Table: mean nearest-neighbour distance, density and minimum optical phonon frequency for crystals that contain lanthanum

The table lists 15 crystals that contain lanthanum. For each, the mean nearest-neighbour distance, density and minimum optical phonon frequency come from SevenNet-l3i5 calculations run in SevenNet 0.13.0.

| crystal | structure | mean nearest-neighbour distance (Å) | density (g/cm³) | min. optical phonon at Γ (cm⁻¹) |
|---|---|---|---|---|
| La2I2NCl | P-4m2 | 2.97 | 5.512 | -170.0 |
| LaAl2Pb2 | P-3m1 | 2.95 | 6.983 | 44.6 |
| La6ZnSiC2 | P4/mmm | 2.78 | 5.713 | -36.3 |
| LaCeTa2S2 | P4mm | 2.78 | 8.143 | 23.4 |
| Ba3LaSi8 | Cmmm | 2.71 | 4.405 | 52.0 |
| LaTaTe2O2 | R-3m | 2.64 | 8.080 | 39.7 |
| La2ZrPbO6 | I-42m | 2.26 | 6.491 | -269.5 |
| SrLaSn2O6 | R32 | 2.21 | 6.404 | -94.5 |
| KLaHf2O6 | Pmm2 | 2.19 | 7.408 | 42.7 |
| RbLaRu2O6 | P4/mmm | 2.15 | 6.746 | -33.6 |
| LaTi2BiO6 | P4/mmm | 2.13 | 7.225 | -93.4 |
| SrLaAlO4 | I4mm | 2.10 | 5.823 | 107.9 |
| LaAl2BiO6 | I-42m | 2.04 | 7.476 | -122.7 |
| LaScAlInO6 | I-4 | 2.02 | 5.948 | -190.6 |
| LaPO4 | Cmcm | 1.77 | 5.416 | -592.4 |

For this set, the minimum optical phonon frequency and the density appear unrelated. The density ranges from 4.405 g/cm³ for Ba3LaSi8 to 8.143 g/cm³ for LaCeTa2S2. In the phonon table, negative frequencies stand for imaginary ones. Where one appears, the structure is not stable in this form.